**Minimum optical phonon frequencies for a set of crystals that contain phosphorus**

For 12 crystals that contain phosphorus, minimum optical phonon frequencies were computed at the PET-OMAD-S level using UPET and are summarized in the table. Mean atomic masses are derived from the formulae and do not result from the calculations.

\begin{tabular}{lrrr}
\hline
crystal & structure & min. optical phonon at Γ (cm⁻¹) & mean atomic mass (u) \\
\hline
TaNbP2 & R-3m & -180.0 & 83.95 \\
Si5GeP8 & Pm & -161.5 & 32.92 \\
AuB3P3 & Pm & -127.2 & 46.05 \\
MgGaP2C2 & Pmm2 & -63.4 & 30.00 \\
Pt6SbP & I4mm & -62.9 & 165.40 \\
Hg4SiPbP4 & Amm2 & -38.5 & 116.15 \\
GaInSbP & R3m & 30.6 & 84.32 \\
LaZnPO & P4/nmm & 43.6 & 62.82 \\
Ba2Cu2SbP & P-6m2 & 66.4 & 92.41 \\
Nb6AlP & Pm-3 & 91.9 & 76.92 \\
Sc2Zn2P2C & P-6m2 & 96.1 & 42.09 \\
SbP3 & Pm & 96.6 & 53.67 \\
\hline
\end{tabular}

Among the listed crystals, minimum optical phonon frequency is highest for SbP3 (96.6 cm⁻¹) and lowest for TaNbP2 (-180.0 cm⁻¹). Within this table, minimum optical phonon frequency does not follow mean atomic mass in any evident way. Mean atomic mass is almost the same for TaNbP2 and GaInSbP (83.95 u, 84.32 u), whereas their minimum optical phonon frequency values are -180.0 cm⁻¹ and 30.6 cm⁻¹. Where the table lists a negative phonon frequency, that frequency is imaginary. Such a mode implies that this form of the structure is not stable. Whether each of these crystals can be made is not addressed by calculations of this kind, and some exist only in computation.